Calculated quantities: Young's modulus, bulk modulus and density. Set: 11 crystals of space group Pm-3m that contain silicon. Method: MACE-MPA-0. Program: MACE.

| crystal | Young's modulus (GPa) | bulk modulus (GPa) | density (g/cm³) |
|---|---|---|---|
| Ta4SiC3 | 470.90 | 309.8 | 13.215 |
| Ta4Si3C | 257.26 | 189.4 | 11.471 |
| Mn12Si3Ge | 203.43 | 148.5 | 7.603 |
| SiGe3C4 | 289.84 | 186.6 | 5.856 |
| Co3RuSi8 | 94.65 | 176.2 | 5.170 |
| ScSi4Sn3 | 47.62 | 66.3 | 4.867 |
| Si3GeC4 | 372.19 | 177.3 | 4.633 |
| Sr3SiO | 84.50 | 45.1 | 3.966 |
| Ti3AlSi | 120.46 | 98.0 | 3.468 |
| Ca3SiO | 97.75 | 56.3 | 2.520 |
| CaLi2Si | 42.11 | 32.1 | 1.685 |

The highest density in the table belongs to Ta4SiC3 (13.215 g/cm³), the lowest to CaLi2Si (1.685 g/cm³). In general, where the bulk modulus is higher, the density is higher too. Si3GeC4 and Mn12Si3Ge deviate from this tendency. Si3GeC4 has the higher bulk modulus of the two (177.3 GPa against 148.5 GPa), yet its density is lower than that of Mn12Si3Ge (4.633 g/cm³ against 7.603 g/cm³). For the subset of 4 crystals that contain carbon, the average density is 8.794 g/cm³. The complementary subset averages 4.183 g/cm³.